For 17 point defects in crystals that contain oxygen I calculated the gap between filled and empty levels and outward shift of the neighbours with PBEsol, using VASP 6.6.1, and the following table sets out the results.

```
crystal    crystal structure                                               defect  gap between filled and empty levels (eV)  mean outward shift of neighbours (Å)
KLiTa2O6                  C2           Ta vacancy (site 2 of 2), cell of 29 atoms                                     0.000                                 0.038
NiSnBi2O6                 R3           Bi vacancy (site 1 of 2), cell of 29 atoms                                     0.000                                 0.324
Ba2CaWO6                I4/m                         Ba vacancy, cell of 29 atoms                                     0.000                                 0.087
MgTi2NiO6                 R3                         Mg vacancy, cell of 39 atoms                                     0.000                                 0.112
MgScGaO4                 R3m                         Sc vacancy, cell of 27 atoms                                     0.000                                 0.255
GaInO3              P6_3/mmc                         In vacancy, cell of 29 atoms                                     0.000                                 0.249
AlGaO3                    Cm           Ga vacancy (4-fold site), cell of 29 atoms                                     0.043                                 0.009
ZrTiPb2O6               P4mm           O vacancy (next to 2 Ti), cell of 29 atoms                                     0.276                                 0.164
Ba2TiSnO6               Amm2           O vacancy (next to 2 Sn), cell of 29 atoms                                     0.660                                -0.094
ZrHfSe2O2               Pmm2                  Hf-on-Zr antisite, cell of 24 atoms                                     0.678                                -0.009
Cd2MoSiO7                 Cm            O vacancy (site 4 of 5), cell of 32 atoms                                     0.756                                -0.081
LiNbO3                   R-3                          O vacancy, cell of 39 atoms                                     0.902                                 0.114
MgZn5O6                 P3m1    Mg-on-Zn antisite (site 1 of 5), cell of 36 atoms                                     1.018                                -0.009
MgZnO2                P4/mmm  O vacancy (next to 4 Mg and 2 Zn), cell of 31 atoms                                     1.490                                -0.025
AlGa2InO6                 Cm            O vacancy (site 1 of 6), cell of 29 atoms                                     2.010                                -0.138
CaCO3                   R-3c                          O vacancy, cell of 39 atoms                                     3.216                                -0.289
BeO                 wurtzite                          O vacancy, cell of 35 atoms                                     4.643                                -0.047
```

I find the largest outward shift of the neighbours for the Bi vacancy in NiSnBi2O6, at 0.324 Å, and the smallest for the O vacancy in CaCO3, at -0.289 Å. On the whole, crystals with a larger gap between filled and empty levels have a smaller outward shift of the neighbours, though the rule is not strict. Not every pair fits. For the O vacancy in ZrTiPb2O6 and the Ta vacancy in KLiTa2O6 the gap between filled and empty levels is 0.276 eV and 0.000 eV, the outward shift of the neighbours 0.164 Å and 0.038 Å, so the O vacancy in ZrTiPb2O6 has the larger outward shift of the neighbours in spite of its larger gap between filled and empty levels. Here is another case that does not fit. Compared with the Ga vacancy in AlGaO3, the O vacancy in LiNbO3 has the larger gap between filled and empty levels, 0.902 eV against 0.043 eV, and still its outward shift of the neighbours is larger: 0.114 Å as opposed to 0.009 Å.